This table gives calculated transverse speed of sound and longitudinal speed of sound of 7 crystals of space group Pnma. The calculations were done with MACE-MPA-0 in MACE 0.3.16. Mean atomic mass follows from the formula alone and is not a result of the calculations.

```
crystal  mean atomic mass (u)  transverse speed of sound (km/s)  longitudinal speed of sound (km/s)
TlSbS3                  84.46                               1.2                                2.32
ZnTeO4                  42.83                               2.0                                3.84
ZrGeO3                  42.37                               3.0                                5.99
SrCaO2                  39.92                               3.1                                5.80
CdAl2O4                 32.91                               3.3                                6.72
Sc2O3                   27.58                               3.8                                7.17
SrZrO3                  45.37                               3.9                                7.00
```

The highest transverse speed of sound belongs to SrZrO3 with 3.9 km/s, the lowest transverse speed of sound to TlSbS3 with 1.2 km/s. Longitudinal speed of sound and transverse speed of sound mostly change together, with higher longitudinal speeds of sound going along with higher transverse speeds of sound. ZrGeO3 and SrCaO2 go against this. ZrGeO3 has the higher longitudinal speed of sound (5.99 km/s against 5.80 km/s), yet its transverse speed of sound, 3.0 km/s, is lower than that of SrCaO2, 3.1 km/s.